## Table of density and volume per atom for crystals that contain oxygen

Values of density and volume per atom are given for 12 crystals that contain oxygen. They were obtained from SevenNet-l3i5+D3(BJ) calculations run in SevenNet.

```
crystal    structure  density (g/cm³)  volume per atom (Å³)
Al2O3           Pbcn            4.031                   8.4
ZrSi2GeO8       Imm2            4.996                   9.6
ScAlSi2O7         C2            3.444                  10.5
ZrHfSi2O8      I-4m2            5.716                  11.0
ScGaO3          P3m1            4.558                  11.9
YTaO4           C2/c            7.458                  12.4
BaSrTi2O6      Fm-3m            5.553                  12.5
Sb2CO5          Imm2            5.541                  12.6
ZrTiO4         I-4m2            4.288                  13.1
CsNa2BO3        Pmmn            3.912                  14.4
Bi2SeO5         Aem2            7.506                  16.0
TaNbO5          I4mm            4.345                  19.3
```

Bi2SeO5 has the highest density in the table, 7.506 g/cm³. The lowest is that of ScAlSi2O7, 3.444 g/cm³. The density does not follow the volume per atom in any consistent way here. The density follows from two quantities, the mean atomic mass and the volume per atom, as their quotient. If these are given in u and Å³, the quotient times 1.6605 is the density in g/cm³. YTaO4 (volume per atom 12.4 Å³) and Sb2CO5 (volume per atom 12.6 Å³) are nearly equal in volume per atom but not in density, which is 7.458 g/cm³ for YTaO4 and 5.541 g/cm³ for Sb2CO5.